We calculated the Poisson's ratio, minimum optical phonon frequency and elastic constant C13 of 14 crystals of space group I4/mmm that contain carbon with PET-OMat-S, using UPET. The results are listed below.

```
crystal   Poisson's ratio  min. optical phonon at Γ (cm⁻¹)  C13 (GPa)
Ti4CN3             0.2251                              206      133.7
HfTa2C3            0.2270                              135      117.3
Ta2NbC3            0.2581                              127      141.7
Hf4CN2             0.2563                              123      114.0
ZrHf2CN2           0.2315                              123      109.9
HfTi2CN2           0.2289                              179      121.8
ZrV2C3             0.2341                              200      111.3
Nb2Cr2C3           0.2868                              110       93.0
Hf4NbC5            0.2078                               91      104.5
LaC2               0.3483                              262       26.8
Zr3CN2             0.2349                              171      111.3
TiNb2CN2           0.2624                              135      107.2
Zr4CN3             0.2402                              158      111.4
Ta2Nb2C3           0.2700                              140      142.5
```

In this table the Poisson's ratio and the elastic constant C13 show no clear relation. The mean elastic constant C13 is 133.8 GPa among the 3 crystals that contain tantalum and 104.1 GPa among the rest.